# Results for films with (11-20) faces: minimum direct gap and electron affinity

I ran r2SCAN calculations in the unnamed plane-wave code for 12 films with (11-20) faces, and the table gives the resulting minimum direct gap and electron affinity. Before these calculations, the structures were relaxed with a different method, LDA.

```
crystal             crystal structure             film  minimum direct gap (eV)  electron affinity (eV)
MgSiO3(11-20)                     R-3            9.4 Å                      4.5                    2.48
MgSnTeS(11-20)                    R3m            6.1 Å                      2.0                    3.29
In4As3N(11-20)                    R3m            4.1 Å                      1.9                    3.63
Ga2AsP(11-20)                     R3m            7.8 Å                      1.8                    4.06
In2S3(11-20)                      R-3           12.9 Å                      1.6                    5.32
Hg2AsI(11-20)                     R3m            8.9 Å                      1.5                    3.73
SiGe3(11-20)                      R3m  7.9 Å, H-capped                      1.4                    3.20
Zr2SN2(11-20)                P6_3/mmc            3.6 Å                      1.3                    4.13
Ga5AsP2N2(11-20)                  R3m            5.4 Å                      1.1                    4.36
Al2InBSb4(11-20)                  R3m           10.5 Å                      0.6                    4.19
Si3Ge3Sn2C2(11-20)                R3m            3.7 Å                      0.5                    4.40
MgSnN2(11-20)                     R3m           10.1 Å                      0.5                    4.60
```

On the whole, the minimum direct gap runs against the electron affinity: where the electron affinity is larger, the minimum direct gap is usually smaller. Compare In2S3(11-20) with Al2InBSb4(11-20). The electron affinity is 5.32 eV for In2S3(11-20) and 4.19 eV for Al2InBSb4(11-20), so it is larger for In2S3(11-20), yet the minimum direct gap of In2S3(11-20), 1.6 eV, is larger than the 0.6 eV of Al2InBSb4(11-20). The same departure from the tendency appears for Ga2AsP(11-20) and SiGe3(11-20). Although Ga2AsP(11-20) has the larger electron affinity of the two (4.06 eV versus 3.20 eV), its minimum direct gap is larger: 1.8 eV against 1.4 eV. A mean minimum direct gap of 2.3 eV is found for the 3 crystals that contain magnesium, compared with 1.3 eV for the remainder.